GPAW 26.7.0 calculations with PBEsol supplied the density of states near the Fermi level and Fermi velocity of the 14 crystals that contain hafnium tabulated below. All structures were first relaxed with PBE. Being fixed by the formula, the mean atomic mass is listed for reference and was not calculated.

| crystal | structure | DOS within 0.2 eV of the Fermi level (states/eV per atom) | mean Fermi velocity (×10⁵ m/s) | mean atomic mass (u) |
|---|---|---|---|---|
| HfTiGe2 | R-3m | 0.289 | 3.9 | 93 |
| HfNbC2 | R-3m | 0.325 | 6.3 | 74 |
| HfNbN2 | P-6m2 | 0.348 | 4.6 | 75 |
| HfMoCN | P3m1 | 0.374 | 3.5 | 75 |
| HfP | rock salt | 0.411 | 8.9 | 105 |
| HfSiGe2 | P-4m2 | 0.471 | 3.2 | 88 |
| HfTiSiGe | Pmmm | 0.542 | 3.8 | 82 |
| HfVN2 | P4/mmm | 0.739 | 3.7 | 64 |
| Hf2GeSn | P3m1 | 0.832 | 4.9 | 137 |
| ScHf2Nb | Pmm2 | 0.950 | 2.9 | 124 |
| YHf2Nb | Pmm2 | 1.024 | 2.7 | 135 |
| LuHfNbAl | Pmm2 | 1.298 | 2.5 | 118 |
| HfCoSi | half-Heusler | 1.715 | 1.7 | 89 |
| HfTi3 | P4/mmm | 1.801 | 2.7 | 81 |

In most cases, a crystal whose Fermi velocity is higher has a lower density of states near the Fermi level. Against the trend, Hf2GeSn combines a higher Fermi velocity than HfMoCN (4.9 ×10⁵ m/s versus 3.5 ×10⁵ m/s) with a higher density of states near the Fermi level (0.832 states/eV per atom versus 0.374 states/eV per atom). Of the crystals listed, HfTi3 has the highest density of states near the Fermi level, 1.801 states/eV per atom, and HfTiGe2 the lowest, 0.289 states/eV per atom.